# Computed minimum direct gap and ionisation energy for films that contain oxygen

The minimum direct gap and ionisation energy of 10 films that contain oxygen were computed with WC. GPAW 26.7.0 was used for all runs, and the table shows the results. All structures come from an earlier relaxation with r2SCAN.

```
crystal       crystal structure    film  minimum direct gap (eV)  ionisation energy (eV)
BeO(001)               P4_2/mnm  13.4 Å                    5.561                     7.0
CaWO4(101)               I4_1/a   9.5 Å                    4.117                     6.0
HfO2(010)                Pca2_1  15.0 Å                    3.731                     7.1
Li5AlO4(010)               Pmmn   9.6 Å                    3.280                     4.8
TiO2(001)                  Pnma   9.0 Å                    2.654                     6.6
Hf2N2O(101)              I4/mmm  11.2 Å                    2.606                     5.1
GeO2(001)              P4_12_12  18.0 Å                    2.255                     8.0
MgGeO3(001)                Pnma   9.9 Å                    1.991                     6.8
TiWO5(100)               Pmn2_1   9.4 Å                    1.400                     6.6
Al4CO4(010)              Cmc2_1   8.6 Å                    0.577                     5.5
```

The largest minimum direct gap belongs to BeO(001), at 5.561 eV. The smallest belongs to Al4CO4(010), at 0.577 eV. The data give no clear trend between the minimum direct gap and the ionisation energy.